The table below lists the distance to the site's neighbours and maximum gap near the Fermi level of 15 point defects in crystals that contain phosphorus. All values were calculated with PBEsol in the unnamed plane-wave code.

```
crystal    crystal structure                                                                 defect  mean distance to neighbours (Å)  max. gap near the Fermi level (eV)
InP                 wurtzite                                                               12.5% Sb                           2.7314                                0.21
B3Sb2P                  P3m1     Sn-doped, +1% biaxial strain in the (0001) plane, cell of 24 atoms                           2.2517                                0.29
GaInP2                Pmn2_1                                             Hg-doped, cell of 32 atoms                           2.5047                                0.84
ZnSnP2                 I-42d                                             Pb-doped, cell of 40 atoms                           2.5980                                0.65
Ga4As3P                 Amm2    Si-doped, −1.5% biaxial strain in the (001) plane, cell of 32 atoms                           2.3742                                0.60
GaP                 wurtzite  Cd-doped, −0.75% biaxial strain in the (0001) plane, cell of 36 atoms                           2.4723                                1.19
Al6GaP7                   Cm                                             Cd-doped, cell of 42 atoms                           2.5044                                1.39
ZnAlPS                   R3m                                              B-doped, cell of 64 atoms                           2.0175                                1.77
Ga5As4P                   Cm                                             Se-doped, cell of 50 atoms                           2.5492                                0.57
CuPN2                  I-42d                                             Sn-doped, cell of 40 atoms                           2.0090                                1.57
BaCuSi2P3             P2_1/m                                             Sr-doped, cell of 42 atoms                           3.2849                                0.25
Al4As3P                 Amm2                                                                8.33% C                           1.9927                                1.04
AlGaInP3              C222_1                                             Zn-doped, cell of 24 atoms                           2.3543                                1.41
MgPSe3                     –                                                        12.5% Si, sheet                           2.2493                                2.00
AlGa5P6                 C222                                              C-doped, cell of 24 atoms                           2.0194                                1.28
```

The maximum gap near the Fermi level and the distance to the site's neighbours mostly move in opposite directions. A crystal with a larger maximum gap near the Fermi level usually has a smaller distance to the site's neighbours. Comparing Hg-doped GaInP2 with Sn-doped B3Sb2P shows an exception. The maximum gap near the Fermi level of Hg-doped GaInP2 is larger (0.84 eV against 0.29 eV), while its distance to the site's neighbours is larger (2.5047 Å against 2.2517 Å).

Another exception is Zn-doped AlGaInP3 compared with Al4As3P with 8.33% C. The maximum gap near the Fermi level of Zn-doped AlGaInP3 is larger, at 1.41 eV versus 1.04 eV, but its distance to the site's neighbours (2.3543 Å) is larger than that of Al4As3P with 8.33% C (1.9927 Å). Splitting the table by whether the crystals contain aluminium gives 5 crystals with a mean maximum gap near the Fermi level of 1.38 eV, and a mean of 0.82 eV for the rest. The maximum gap near the Fermi level ranges from 0.21 eV for InP with 12.5% Sb to 2.00 eV for MgPSe3 with 12.5% Si.